We calculated the maximum gap near the Fermi level, distance to the site's neighbours and change in volume per atom of 9 tin-doped crystals with PBEsol, using GPAW, and collected the results in this table.

\begin{tabular}{lrrrrr}
\hline
crystal & crystal structure & defect & max. gap near the Fermi level (eV) & mean distance to neighbours (Å) & change in volume (\%) \\
\hline
AlSb & wurtzite & Sn-doped, −0.75\% biaxial strain in the (0001) plane, cell of 36 atoms & 0.936 & 2.632 & 0.3 \\
Al5InAs6 & Cm & Sn-doped, cell of 24 atoms & 0.639 & 2.652 & 2.5 \\
AlGa2As3 & I-4m2 & Sn-doped, −1.2\% biaxial strain in the (001) plane, cell of 30 atoms & 0.666 & 2.621 & 1.7 \\
Al2AsP & R3m & Sn-doped, cell of 28 atoms & 1.229 & 2.572 & 1.0 \\
Si2Ge & C2/m & Sn-doped, cell of 24 atoms & 0.417 & 2.534 & 2.5 \\
GaAs & I-4m2 & Sn-doped, −3\% biaxial strain in the (001) plane, cell of 32 atoms & 0.231 & 2.534 & 1.0 \\
GaAlAs2 & P3m1 & Sn-doped, −0.8\% biaxial strain in the (0001) plane, cell of 36 atoms & 0.691 & 2.606 & 1.0 \\
Al5As4P & I-4m2 & Sn-doped, cell of 50 atoms & 1.331 & 2.602 & 0.5 \\
Al3Ga2InAs6 & Cm & Sn-doped, cell of 24 atoms & 0.382 & 2.645 & 2.5 \\
\hline
\end{tabular}

On the whole, a larger maximum gap near the Fermi level goes along with a smaller change in volume per atom in this table. Sn-doped Al5InAs6 and Sn-doped GaAs go against the trend. With 0.639 eV against 0.231 eV, Sn-doped Al5InAs6 has the larger maximum gap near the Fermi level, yet its change in volume per atom of 2.5 % is larger than the 1.0 % of Sn-doped GaAs.

The 4 crystals that contain gallium have a mean maximum gap near the Fermi level of 0.492 eV, the others one of 0.910 eV. The largest maximum gap near the Fermi level in the table belongs to Sn-doped Al5As4P, at 1.331 eV, and the smallest maximum gap near the Fermi level belongs to Sn-doped GaAs, at 0.231 eV.